## Volume per atom and elastic constant C12 for a set of elemental crystals

Calculated with PBE in SIESTA, the volume per atom and elastic constant C12 of 12 elemental crystals are summarized in the following table.

| crystal | structure | volume per atom (Å³) | C12 (GPa) |
|---|---|---|---|
| Cr | bcc | 11.6 | 150 |
| Re | fcc | 15.0 | 291 |
| Ti | fcc | 17.5 | 99 |
| Nb | P6/mmm | 18.6 | 142 |
| Ta | P6/mmm | 18.7 | 175 |
| Cd | fcc | 22.5 | 38 |
| Mg | bcc | 22.8 | 36 |
| Mg | P6_3/mmc | 22.9 | 22 |
| Ge | diamond | 24.5 | 16 |
| Sc | bcc | 24.7 | 52 |
| Sr | fcc | 49.1 | 24 |
| Ba | bcc | 56.7 | 11 |

Of all entries, Re has the highest elastic constant C12 (291 GPa) and Ba the lowest (11 GPa). With few exceptions, the elastic constant C12 is lower where the volume per atom is larger. For Ta and Ti, the trend does not hold: the volume per atom is 18.7 Å³ for Ta and 17.5 Å³ for Ti, whereas the elastic constant C12 is 175 GPa and 99 GPa, respectively, so the elastic constant C12 of Ta is higher.